# Results for crystals that contain titanium: Fermi velocity and density of states near the Fermi level

Calculations with WC in Quantum ESPRESSO were made for 10 crystals that contain titanium, and the Fermi velocity and density of states near the Fermi level obtained from them are listed below. The calculations started from structures that had already been relaxed with r2SCAN. No calculation was needed for the mean atomic mass, which was obtained from the formula of each crystal.

| crystal | mean Fermi velocity (×10⁵ m/s) | mean atomic mass (u) | DOS within 0.2 eV of the Fermi level (states/eV per atom) |
|---|---|---|---|
| ZrTiN2 (P4/mmm) | 7.338 | 42 | 0.4 |
| ZrTiN2 (R-3m) | 6.757 | 42 | 0.4 |
| TiMoCN (R3m) | 5.266 | 42 | 0.4 |
| TiAlNi2 (Heusler) | 3.083 | 48 | 0.9 |
| ZrTiSi2 (Pmmm) | 4.538 | 49 | 0.5 |
| TiVGe2 (R-3m) | 2.493 | 61 | 0.8 |
| TiWCN (R3m) | 6.226 | 64 | 0.3 |
| TiMo (Cmmm) | 4.438 | 72 | 1.2 |
| TiPd (Pmma) | 2.935 | 77 | 1.2 |
| TiNbRu2 (Heusler) | 3.040 | 86 | 1.1 |

Crystals that contain nitrogen, of which there were 4, had a mean density of states near the Fermi level of 0.4 states/eV per atom, compared with 0.9 states/eV per atom for all others. As a tendency, the Fermi velocity decreased across the table as the density of states near the Fermi level increased. An exception was found in TiMo and TiVGe2. Although the density of states near the Fermi level was higher for TiMo (1.2 states/eV per atom) than for TiVGe2 (0.8 states/eV per atom), the Fermi velocity of TiMo was higher: 4.438 ×10⁵ m/s against 2.493 ×10⁵ m/s. Similarly, ZrTiN2 (P4/mmm) showed a higher density of states near the Fermi level than TiWCN (0.4 states/eV per atom and 0.3 states/eV per atom, respectively) and nevertheless a Fermi velocity that was higher (7.338 ×10⁵ m/s and 6.226 ×10⁵ m/s).